These are calculated values, not measured ones: volume per atom, formation energy and density for 7 crystals that contain zirconium, computed with WC using SIESTA. The mean atomic mass is given by the composition, so it does not come out of the calculations.

\begin{tabular}{lrrrr}
\hline
crystal & volume per atom (Å³) & formation energy (eV/atom) & density (g/cm³) & mean atomic mass (u) \\
\hline
Zr2V3Fe (R-3m) & 15.458 & -0.14 & 7.003 & 65.2 \\
Zr3HfN4 (Pm-3m) & 11.802 & -2.19 & 8.938 & 63.5 \\
ZrCdN2 (R-3m) & 12.769 & -1.04 & 7.531 & 57.9 \\
SrZr2PbO6 (I-42m) & 13.926 & -3.07 & 6.835 & 57.3 \\
Zr2HfTiS8 (C222) & 21.896 & -1.49 & 4.205 & 55.4 \\
KLaZr2O6 (Amm2) & 14.039 & -3.38 & 5.399 & 45.6 \\
SrCaZr2O6 (I-42m) & 13.392 & -3.49 & 5.036 & 40.6 \\
\hline
\end{tabular}

Of all entries, Zr2HfTiS8 has the largest volume per atom (21.896 Å³), while the volume per atom of Zr3HfN4 is smallest (11.802 Å³). There is a tendency for the density to be lower where the volume per atom is larger.

Compare Zr2V3Fe with SrCaZr2O6: at 15.458 Å³ against 13.392 Å³, the volume per atom of Zr2V3Fe is larger, while its density of 7.003 g/cm³ is higher than the 5.036 g/cm³ of SrCaZr2O6. The larger volume per atom of Zr2V3Fe would lower its density, but its mean atomic mass is 65.2 u against 40.6 u for SrCaZr2O6. Density is the ratio of the two quantities, and the mass difference outweighs the volume difference.